## Crystals of three elements: maximum zone-centre phonon frequency without LO shift and volume per atom

For 15 crystals of three elements, the maximum zone-centre phonon frequency without LO shift and volume per atom given here were calculated with MACE-MPA-0, using MACE. The mean atomic mass is included for reference. It is derived from the composition, not calculated.

```
crystal	structure	max. phonon at Γ, no LO shift (cm⁻¹)	mean atomic mass (u)	volume per atom (Å³)
Ta5CrC6	Cmmm	641.64	85.73	10.8
NaAg4Br5	C2/m	143.42	85.40	25.6
SiSn3Se8	Immm	255.14	84.67	26.7
TaNb3P4	Pmmm	335.09	72.95	15.1
Y3GaO	Pm-3m	377.93	70.49	20.9
In2CO	R-3m	399.13	64.41	14.1
ZnSn3O4	P4/mmm	531.59	60.69	18.3
MnAl2Ag	P4/mmm	278.47	54.19	14.7
ZrNbN2	P-6m2	620.02	53.04	11.4
WTeO6	Pmma	934.92	50.93	14.2
NaLaO2	R-3m	403.19	48.47	16.6
LiInS2	R3m	389.98	46.47	21.0
ZnCu5O6	Amm2	510.45	39.93	11.2
VNiO3	R-3	605.96	31.53	10.3
LiAlSi	half-Heusler	346.55	20.67	17.2
```

The maximum zone-centre phonon frequency without LO shift ranges from 143.42 cm⁻¹ for NaAg4Br5 to 934.92 cm⁻¹ for WTeO6. Crystals with a larger volume per atom tend, on the whole, to have a lower maximum zone-centre phonon frequency without LO shift. An exception is ZnSn3O4 compared with MnAl2Ag: its volume per atom is larger, 18.3 Å³ against 14.7 Å³, yet its maximum zone-centre phonon frequency without LO shift, 531.59 cm⁻¹, is higher than the 278.47 cm⁻¹ of MnAl2Ag. Another case of this kind concerns WTeO6 and ZnCu5O6. The volume per atom of WTeO6 is larger, at 14.2 Å³ as opposed to 11.2 Å³, while its maximum zone-centre phonon frequency without LO shift is higher, with 934.92 cm⁻¹ for WTeO6 and 510.45 cm⁻¹ for ZnCu5O6. For In2CO and WTeO6 the volume per atom is nearly identical (14.1 Å³ and 14.2 Å³), while the maximum zone-centre phonon frequency without LO shift differs noticeably (399.13 cm⁻¹ and 934.92 cm⁻¹).